### Point defects in crystals that contain silicon: outward shift of the neighbours and defect formation energy

The following table contains calculated values: the outward shift of the neighbours and defect formation energy of 7 point defects in crystals that contain silicon, obtained with MACE-MPA-0 in MACE 0.3.16.

```
crystal	crystal structure	defect	mean outward shift of neighbours (Å)	defect formation energy (eV)
MgZnSiO4	Imma	Si-on-Zn antisite, cell of 28 atoms	0.143	1.074
Si4SnC5	R3m	Sn-on-Si antisite (site 4 of 4), cell of 40 atoms	0.174	2.576
WSiGe	I4mm	Si vacancy, cell of 26 atoms	-0.026	1.272
Si3GeO8	C2/m	O vacancy (site 3 of 3), cell of 35 atoms	-0.114	5.807
TiNbSi4	F222	Si-on-Nb antisite, cell of 36 atoms	0.038	3.840
Si5SnC6	P31m	Si vacancy (site 1 of 2), cell of 35 atoms	0.173	5.844
Si2Ge3SnN8	Pm	N-on-Ge antisite (site 2 of 3), cell of 28 atoms	-0.009	7.330
```

The outward shift of the neighbours ranges from -0.114 Å for the O vacancy in Si3GeO8 to 0.174 Å for the Sn-on-Si antisite in Si4SnC5. No clear connection between the defect formation energy and the outward shift of the neighbours can be seen among these crystals.

Defect energies are given for neutral defects, with atoms exchanged with the pure elements.